The defect formation energy, outward shift of the neighbours and maximum shift of a host atom given here for 7 silicon vacancies in crystals that contain silicon were obtained by calculation, with MACE-MPA-0 as the method and MACE 0.3.16 as the code.

| crystal | crystal structure | defect | defect formation energy (eV) | mean outward shift of neighbours (Å) | max. shift of a host atom (Å) |
|---|---|---|---|---|---|
| Y2Si2O7 | C2/m | Si vacancy, cell of 32 atoms | 15.2 | 0.11 | 0.42 |
| LuScSi2O7 | C2 | Si vacancy, cell of 32 atoms | 14.8 | 0.12 | 0.36 |
| Si2Ge | C2/m | Si vacancy (site 4 of 4), cell of 35 atoms | 2.6 | -0.20 | 0.40 |
| Si | Cmcm | Si vacancy (site 3 of 3), cell of 35 atoms | 2.5 | -0.17 | 0.26 |
| Si3Ge2 | Imm2 | Si vacancy (site 3 of 6), cell of 29 atoms | 2.4 | -0.27 | 0.33 |
| Pt8Si5Ge3 | Pm | Si vacancy (site 1 of 4), cell of 31 atoms | 1.3 | 0.01 | 0.15 |
| Ni3RuSi8 | Pm-3m | Si vacancy, cell of 23 atoms | 1.3 | -0.01 | 0.09 |

Among all entries, the Si vacancy in Y2Si2O7 shows the largest maximum shift of a host atom and the Si vacancy in Ni3RuSi8 the smallest maximum shift of a host atom, with values of 0.42 Å and 0.09 Å respectively. For most pairs of crystals in the table, the one whose maximum shift of a host atom is larger also has the higher defect formation energy. The comparison between the Si vacancy in Si2Ge and the Si vacancy in LuScSi2O7 departs from this pattern, since the Si vacancy in Si2Ge has the larger maximum shift of a host atom, 0.40 Å against 0.36 Å, while its defect formation energy is lower, 2.6 eV against 14.8 eV. Each defect is neutral, and its energy is for atoms exchanged with the pure elements.